# Films with (100) faces: maximum atomic spin moment and density of states near the Fermi level from calculation

All values of maximum atomic spin moment and density of states near the Fermi level in this table come from r2SCAN calculations performed with VASP on 7 films with (100) faces. The geometries used here come from an earlier relaxation with PBEsol.

| crystal | crystal structure | film | max. spin moment of an atom (μB) | DOS within 0.2 eV of the Fermi level (states/eV per atom) |
|---|---|---|---|---|
| Ti2V2CN(100) | C2/m | 10.2 Å | 1.531 | 0.578 |
| BaCo2Ge2(100) | I4/mmm | 4.0 Å | 1.185 | 0.566 |
| Co3Pd(100) | Imm2 | 5.1 Å | 2.115 | 0.854 |
| MnGaNi2(100) | I4/mmm | 7.5 Å | 4.111 | 0.557 |
| Fe3NiP2(100) | Pmn2_1 | 7.0 Å | 2.737 | 0.575 |
| MgMnGe(100) | – | 8 Å, Mg at the surface | 3.506 | 0.618 |
| FeCo8(100) | I4/mmm | 14.8 Å | 2.806 | 0.817 |

Comparing the density of states near the Fermi level with the maximum atomic spin moment across the table reveals no systematic trend. Splitting the table into the 3 crystals that contain cobalt and the rest gives mean values of maximum atomic spin moment of 2.035 μB and 2.971 μB, respectively.